Crystals of space group Pmmm that contain carbon and their calculated lattice parameter a, formation energy and density of states near the Fermi level

Calculated values of the lattice parameter a, formation energy and density of states near the Fermi level are reported for 8 crystals of space group Pmmm that contain carbon. All calculations were performed with VASP 6.6.1 at the PBE level.

```
crystal       a (Å)  formation energy (eV/atom)  DOS within 0.2 eV of the Fermi level (states/eV per atom)
Cu3SeC       2.7904                       0.520                                                       0.76
TiVC2        2.8658                       0.041                                                       0.58
Cd3SeC       3.8943                       0.464                                                       0.11
Hf4CO3       3.2096                      -1.908                                                       0.42
Cd2Co3Ni3C2  3.7858                       0.037                                                       0.69
Hf4CN3       3.2338                      -1.612                                                       0.29
Sc2Cu3Ru3C2  4.0754                      -0.080                                                       0.41
Cd3TeC       3.8365                       0.529                                                       0.24
```

Among the crystals listed, Sc2Cu3Ru3C2 exhibits the largest lattice parameter a, at 4.0754 Å, while Cu3SeC exhibits the smallest, at 2.7904 Å. Crystals with a higher density of states near the Fermi level tend to show a smaller lattice parameter a.

This tendency is not followed by Cd2Co3Ni3C2 and Hf4CO3. Although the density of states near the Fermi level of Cd2Co3Ni3C2 is higher (0.69 states/eV per atom against 0.42 states/eV per atom), its lattice parameter a of 3.7858 Å is larger than the 3.2096 Å of Hf4CO3. Sc2Cu3Ru3C2 and Cd3TeC do not follow the tendency either. With 0.41 states/eV per atom against 0.24 states/eV per atom, the density of states near the Fermi level of Sc2Cu3Ru3C2 is higher, but its lattice parameter a is larger (4.0754 Å against 3.8365 Å). Averaged over the 3 crystals that contain cadmium, the lattice parameter a amounts to 3.8389 Å. The average over the rest of the table is 3.2350 Å.